For 10 crystals that contain iron, the following table gives the volume per atom, net spin moment per atom outside the frozen 4f shells and formation energy. These values come from calculations with PBE, carried out in VASP. The mean atomic mass requires no calculation of the crystal at all, since it follows from the formula.

| crystal | structure | volume per atom (Å³) | mean atomic mass (u) | net moment per atom, without frozen 4f (μB) | formation energy (eV/atom) |
|---|---|---|---|---|---|
| Nd3Fe20Ge6 | Fm-3m | 14.74 | 68 | 1.503 | 0.069 |
| TbCdFe4 | P6_3/mmc | 15.43 | 82 | 1.402 | 0.037 |
| Dy6AlIn6Fe16 | Fm-3m | 17.40 | 89 | 1.062 | 0.016 |
| HoTiFe11 | Imm2 | 12.94 | 64 | 1.628 | -0.084 |
| TbTiFe11C | Imm2 | 12.49 | 60 | 1.536 | -0.091 |
| NdZnFe3Ni2 | P6_3/mmc | 14.63 | 71 | 1.071 | -0.101 |
| PrMg2In2Fe | P-62m | 22.55 | 79 | 0.344 | -0.125 |
| TmFe5Ge | Pnma | 13.75 | 74 | 1.292 | -0.127 |
| Dy6Fe6As12P5 | I-43m | 19.07 | 82 | 0.354 | -0.470 |
| Sm2Al6FeP4 | R-3m | 18.68 | 49 | 0.000 | -0.567 |

On the whole, the volume per atom and the net spin moment per atom outside the frozen 4f shells move in opposite directions: where the volume per atom is larger, the net spin moment per atom outside the frozen 4f shells is mostly smaller, with some exceptions. Nd3Fe20Ge6 and TmFe5Ge run against this tendency. Nd3Fe20Ge6 has the larger volume per atom (14.74 Å³ against 13.75 Å³), while its net spin moment per atom outside the frozen 4f shells of 1.503 μB is larger than the 1.292 μB of TmFe5Ge. Likewise, TbCdFe4 has a larger volume per atom than NdZnFe3Ni2, at 15.43 Å³ compared with 14.63 Å³, and yet the net spin moment per atom outside the frozen 4f shells of TbCdFe4 (1.402 μB) is larger than that of NdZnFe3Ni2 (1.071 μB). The two ends of the table in net spin moment per atom outside the frozen 4f shells are HoTiFe11, with 1.628 μB, and Sm2Al6FeP4, with 0.000 μB, the former having the largest net spin moment per atom outside the frozen 4f shells and the latter the smallest net spin moment per atom outside the frozen 4f shells.